### Computed elastic constant C13, longitudinal speed of sound, maximum zone-centre phonon frequency without LO shift and elastic constant C33 across crystals that contain tin

Collected here are the elastic constant C13, longitudinal speed of sound, maximum zone-centre phonon frequency without LO shift and elastic constant C33 of 15 crystals that contain tin, as obtained from PET-OMat-S calculations in UPET.

```
crystal      structure  C13 (GPa)  longitudinal speed of sound (km/s)  max. phonon at Γ, no LO shift (cm⁻¹)  C33 (GPa)
ZnSnAs2           P3m1         20                                3.99                                   225         98
CdSnSb2            R3m         21                                2.98                                   173         51
GeSnTeS            R3m         21                                3.15                                   202         30
HgSn2Se3         P-3m1         27                                2.50                                   162         50
Si6Ge7Sn            R3         28                                5.63                                   391        147
Ge5Sn2C            R3m         28                                4.45                                   562        134
La2MgAu2Sn        P3m1         40                                3.00                                   236         60
In2CuSn         P4/mmm         45                                2.87                                   109         66
CuAuSn2          P-31m         46                                3.48                                   204        129
CuAuSn2           P3m1         53                                3.29                                   219        128
NiAuSnBi          P3m1         66                                3.29                                   207        137
CoAuSn2             R3         71                                3.64                                   226        170
LaYCo6Sn4       P6/mmm         76                                5.04                                   281        263
HfNi2SnO6           R3         99                                5.91                                   646        219
TiCo6Si3Sn3       P3m1        102                                5.79                                   381        373
```

Of all the entries, HfNi2SnO6 reaches the highest longitudinal speed of sound and HgSn2Se3 the lowest longitudinal speed of sound, at 5.91 km/s and 2.50 km/s respectively. In most cases, a crystal with a higher maximum zone-centre phonon frequency without LO shift also has a higher longitudinal speed of sound.

Compared with CuAuSn2 (P-31m), La2MgAu2Sn has the higher maximum zone-centre phonon frequency without LO shift (236 cm⁻¹ against 204 cm⁻¹). Even so, its longitudinal speed of sound is lower: 3.00 km/s against 3.48 km/s. In the comparison of Ge5Sn2C with TiCo6Si3Sn3, the tendency is broken once more. Here Ge5Sn2C has the higher maximum zone-centre phonon frequency without LO shift of the two, at 562 cm⁻¹ against 381 cm⁻¹, whereas its longitudinal speed of sound of 4.45 km/s is lower than the 5.79 km/s of TiCo6Si3Sn3.